Below are 9 crystals with the cubic perovskite structure. For each one the band gap and lattice parameter a were calculated with revPBE, using GPAW. Measured band gaps are usually larger than those calculated with revPBE.

\begin{tabular}{lrr}
\hline
crystal & band gap (eV) & a (Å) \\
\hline
CaZrO3 & 3.3 & 4.151 \\
SnPbO3 & 1.0 & 4.141 \\
PbTiO3 & 1.7 & 3.994 \\
BaNbO3 & 0.0 & 4.144 \\
BaSnO3 & 0.3 & 4.203 \\
TlPbI3 & 1.6 & 6.457 \\
BaZrO3 & 3.1 & 4.249 \\
BaTiO3 & 1.7 & 4.055 \\
CsPbI3 & 1.6 & 6.521 \\
\hline
\end{tabular}

In this table, knowing the band gap does not tell us much about the lattice parameter a. CsPbI3 has the largest lattice parameter a in the table, 6.521 Å. The smallest lattice parameter a belongs to PbTiO3, with 3.994 Å.